**On the formation energy and effective electron mass of crystals that contain tin**

The table below lists the formation energy and effective electron mass of 11 crystals that contain tin, as they were calculated with PBEsol in the unnamed code.

```
crystal     structure  formation energy (eV/atom)  electron mass (mₑ)
Sn4P4IBr3          P1                     -0.1673                0.33
Zr2AuIrSn2        R3m                     -0.7755                0.61
Mg2SnSe3         Immm                     -0.9368                0.31
SnPb5O8      P4_22_12                     -1.2308                0.36
Sn3O4        P4_2/mbc                     -1.4946                0.30
ZnSnO3           C2/m                     -1.5916                0.17
HfSn3O8          R-3m                     -2.0044                0.22
Ba2Sn3PbO9     P4/mmm                     -2.0087                0.21
SnSiO4           C2/m                     -2.0451                0.56
Mg2TiSnO6          R3                     -2.5710                0.78
SrTi2SnO6        Amm2                     -2.7943                0.79
```

The formation energy and the effective electron mass did not show any clear connection here. Among the crystals of the table, SrTi2SnO6 had the largest effective electron mass, at 0.79 mₑ, and ZnSnO3 the smallest, at 0.17 mₑ. Although Ba2Sn3PbO9 and SnSiO4 hardly differed in formation energy (-2.0087 eV/atom against -2.0451 eV/atom), they differed clearly in effective electron mass, which was 0.21 mₑ for Ba2Sn3PbO9 and 0.56 mₑ for SnSiO4.